# Density and lattice parameter a in a set of crystals of space group R3m that contain nitrogen

Here we look at 10 crystals of space group R3m that contain nitrogen. Their density and lattice parameter a were calculated with rSCAN, using VASP, and are given in the table. Only the mean atomic mass is not a calculated result here. It follows from the formula alone. These results do not tell us if all the crystals can be made in practice. Some of them have only been described on paper.

| crystal | density (g/cm³) | mean atomic mass (u) | a (Å) |
|---|---|---|---|
| MgSiN2 | 3.1 | 20.1 | 3.068 |
| Ti2AlN | 4.3 | 34.2 | 2.970 |
| Ti2SiN | 4.7 | 34.5 | 2.961 |
| B2AsN | 4.7 | 27.6 | 3.030 |
| AlSbAsN | 4.8 | 59.4 | 4.067 |
| AlInSbN | 5.3 | 69.4 | 3.914 |
| CdSiN2 | 5.8 | 42.1 | 3.131 |
| Ti2GaN | 5.8 | 44.9 | 2.986 |
| Ti2InN | 6.5 | 56.1 | 3.062 |
| Ti3Ta2Nb2N7 | 9.2 | 56.4 | 3.042 |

- The highest density we found belongs to Ti3Ta2Nb2N7, at 9.2 g/cm³. The lowest belongs to MgSiN2, at 3.1 g/cm³.
- Crystals with a higher mean atomic mass mostly also have a higher density.
- One case that goes against this is AlInSbN compared with Ti2InN. With a mean atomic mass of 69.4 u against 56.1 u, AlInSbN has the higher mean atomic mass, but its density of 5.3 g/cm³ is lower than the 6.5 g/cm³ of Ti2InN.
- The lower density of AlInSbN comes from the extra space its atoms need. Its volume per atom is 21.62 Å³, while that of Ti2InN is 14.31 Å³. This outweighs the heavier atoms of AlInSbN.
- If we only looked at the mean atomic mass, Ti2InN and Ti3Ta2Nb2N7 would seem alike (56.1 u and 56.4 u), but the density separates them clearly (6.5 g/cm³ against 9.2 g/cm³).
- In Ti2AlN 4.3 g/cm³, Ti2GaN 5.8 g/cm³, Ti2InN 6.5 g/cm³, only one element is replaced, each time by the one below it in the same group, and the density keeps rising.